## Table of minimum direct gaps, crystals that contain silicon

Calculations with r2SCAN+SOC in the unnamed code gave minimum direct gaps for 12 crystals that contain silicon. The results are listed below. Before these calculations, the structures had been relaxed with PBE. The mean atomic mass follows directly from the formula. It was not calculated.

| crystal | minimum direct gap (eV) | mean atomic mass (u) |
|---|---|---|
| Si4Ge5Sn (I-4m2) | 0.4 | 59.4 |
| FeSi (P2_13) | 0.3 | 42.0 |
| ZrHfSiGeO8 (I-4) | 4.8 | 41.5 |
| HfSi2O6 (C222) | 5.7 | 36.7 |
| SiGe3 (Cm) | 0.6 | 61.5 |
| SiGeSn (Cm) | 0.2 | 73.1 |
| Si2GeO6 (C222) | 5.2 | 25.0 |
| RuSi (P2_13) | 0.3 | 64.6 |
| Si2SnO6 (C222) | 3.8 | 30.1 |
| ZrSiO4 (P2/c) | 4.4 | 30.6 |
| Si3Ge13 (P3m1) | 0.2 | 64.3 |
| WSiO5 (I4mm) | 2.0 | 41.7 |

The mean minimum direct gap is 4.3 eV for the 6 crystals that contain oxygen. It is 0.3 eV for the rest. Where the minimum direct gap is larger, the mean atomic mass is mostly lower.

Compare ZrHfSiGeO8 and Si2SnO6. For ZrHfSiGeO8, the minimum direct gap is 4.8 eV, for Si2SnO6 it is 3.8 eV. So the minimum direct gap of ZrHfSiGeO8 is larger. But the mean atomic mass of ZrHfSiGeO8, 41.5 u, is higher than that of Si2SnO6, 30.1 u. A further exception follows. SiGe3 has a larger minimum direct gap than FeSi (0.6 eV against 0.3 eV). Its mean atomic mass is higher (61.5 u against 42.0 u).